## Calculated refractive index at 589 nm with excitons and energy of the first bright exciton of crystals of two elements

Below are the refractive index at 589 nm with excitons and energy of the first bright exciton of 12 crystals of two elements. They come from G0W0+BSE calculations in VASP. All geometries had been optimized with r2SCAN before this work.

| crystal | structure | refractive index at 589 nm, with excitons | first bright exciton (eV) |
|---|---|---|---|
| MgF2 | rutile | 1.4 | 10.1 |
| CaF2 | fluorite | 1.5 | 9.8 |
| NaN3 | C2/m | 1.6 | 7.5 |
| MgO | R-3m | 1.7 | 6.2 |
| Al2O3 | C2/m | 1.7 | 7.2 |
| LiN3 | C2/m | 1.7 | 6.8 |
| MgO | rock salt | 1.7 | 7.3 |
| GeO2 | P3_121 | 1.8 | 5.8 |
| TiO2 | Fd-3m | 1.8 | 4.7 |
| HfO2 | Pca2_1 | 2.2 | 5.9 |
| SiS2 | I-42d | 2.3 | 4.7 |
| SiSe2 | I-42d | 2.6 | 3.8 |

A trend links the two properties. When the refractive index at 589 nm with excitons is higher, the energy of the first bright exciton is usually lower. Compare HfO2 with TiO2. The refractive index at 589 nm with excitons of HfO2 is higher, at 2.2 against 1.8. But its energy of the first bright exciton is higher, at 5.9 eV against 4.7 eV. The highest energy of the first bright exciton in the table belongs to MgF2 (10.1 eV). The lowest energy of the first bright exciton belongs to SiSe2 (3.8 eV).